I calculated the Poisson's ratio, transverse speed of sound and elastic constant C33 for 9 crystals that contain sulfur with PBEsol, using the unnamed code, and put the results in the table below.

```
crystal     structure  Poisson's ratio  transverse speed of sound (km/s)  C33 (GPa)
Zn3Be2SeS4      I-4m2           0.2802                              3.27     123.23
SrAlGaS4       P4/nbm           0.2447                              2.71     115.92
ZnCuS2          P-4m2           0.3757                              2.29     107.81
GaTlCu2S4       I-42m           0.3339                              2.27      97.77
SnPbSeS           R3m           0.2630                              2.15      82.60
CdSn2Se2S        P3m1           0.3251                              2.00      81.33
Sm2TeS2         P-3m1           0.3286                              1.80      69.90
Cd6Se5S            R3           0.3687                              1.66      83.94
HfSnS4            I-4           0.2461                              1.26      28.70
```

Broadly, the crystals with a higher transverse speed of sound are the ones with a higher elastic constant C33, though there are exceptions. CdSn2Se2S doesn't fit that tendency. Its transverse speed of sound is higher than that of Cd6Se5S (2.00 km/s against 1.66 km/s), yet its elastic constant C33 is lower (81.33 GPa against 83.94 GPa). Calculations of this kind can't show whether all of these crystals can be made. A few of them exist only on paper so far.